The unnamed code was used with PBE to calculate the outward shift of the neighbours and defect formation energy of the 17 point defects in crystals that contain antimony tabulated below.

| crystal | crystal structure | defect | mean outward shift of neighbours (Å) | defect formation energy (eV) |
|---|---|---|---|---|
| Bi3SbS6 | – | Bi vacancy (site 3 of 3), sheet, cell of 29 atoms | 0.35 | 2.796 |
| GdYSb2 | R-3m | Gd-on-Y antisite, cell of 28 atoms | 0.01 | 0.014 |
| LaFe4Sb12 | Im-3 | Fe vacancy, cell of 33 atoms | 0.00 | 1.195 |
| Al4SbAs2P | P-42m | As vacancy, cell of 63 atoms | -0.28 | 3.260 |
| PtSb2 | Pa-3 | Sb-on-Pt antisite, cell of 48 atoms | 0.21 | 1.157 |
| GaInSb2 | P-4m2 | Ga-on-Sb antisite, cell of 32 atoms | -0.17 | 1.121 |
| YMgBiSb | P4/nmm | Y vacancy, cell of 31 atoms | -0.01 | 1.217 |
| Ta3Mn3Sb2 | Pmm2 | Mn-on-Sb antisite (site 1 of 2), cell of 32 atoms | -0.13 | 0.120 |
| InSb | Cmcm | Sb-on-In antisite (site 1 of 2), cell of 24 atoms | 0.02 | 0.248 |
| La4BiSb3 | Pm-3m | La vacancy (next to 6 Sb), cell of 31 atoms | 0.05 | 5.419 |
| Al2SbAs | R3m | As-on-Sb antisite, cell of 28 atoms | -0.14 | -0.712 |
| LaSb | rock salt | Sb vacancy, cell of 31 atoms | 0.08 | 3.026 |
| Ge2Sb2Te5 | Cm | Sb-on-Ge antisite (site 1 of 2), cell of 36 atoms | 0.06 | 0.038 |
| AlGa2In5Sb8 | Amm2 | In-on-Sb antisite (next to 2 Ga and 2 In), cell of 32 atoms | -0.02 | 1.236 |
| Ga2SbP | R3m | P-on-Ga antisite (next to 1 P and 3 Sb), cell of 28 atoms | 0.01 | 1.651 |
| Sb2Te3 | – | Sb-on-Te antisite (3-fold site), sheet, cell of 45 atoms | -0.17 | 0.620 |
| GaAlSb2 | R3m | Ga-on-Sb antisite (next to 3 Al and 1 Ga), cell of 28 atoms | -0.15 | 1.698 |

Of the crystals listed, the As-on-Sb antisite in Al2SbAs has the lowest defect formation energy (-0.712 eV) and the La vacancy in La4BiSb3 the highest (5.419 eV). The outward shift of the neighbours of a crystal here gives little indication of its defect formation energy. Taking only the 3 crystals that contain lanthanum, the mean defect formation energy comes to 3.213 eV. The other crystals give a mean of 1.033 eV. The defects are treated as neutral. Atoms added or removed are taken from or returned to the pure elements.